The table lists shear modulus and elastic constant C12 for 10 crystals of space group I-4. All values were calculated with PET-OMAD-S+D3(BJ) in UPET.

```
crystal,shear modulus (GPa),C12 (GPa)
AlAgSi2N4,94.12,188
Zn2SiGeSb4,27.55,46
Zn2SiGeP4,50.59,69
InPS4,18.74,23
SiGe5N8,101.99,166
BiPS4,17.74,34
AlCuSi2N4,113.40,193
GaAg2BTe4,18.30,54
NaAlSi2N4,76.96,125
Zn2SiGeAs4,40.69,57
```

The elastic constant C12 and the shear modulus mostly rise together. Where the elastic constant C12 is higher, the shear modulus is usually higher too. Compare AlAgSi2N4 with SiGe5N8. The elastic constant C12 is 188 GPa for AlAgSi2N4 and 166 GPa for SiGe5N8, so it is higher for AlAgSi2N4. The shear modulus is 94.12 GPa for AlAgSi2N4 and 101.99 GPa for SiGe5N8, which is lower for AlAgSi2N4.

The elastic constant C12 ranges from 23 GPa for InPS4 to 193 GPa for AlCuSi2N4. The series Zn2SiGeP4 69 GPa, Zn2SiGeAs4 57 GPa, Zn2SiGeSb4 46 GPa replaces one element by the next one down its group. Each step lowers the elastic constant C12.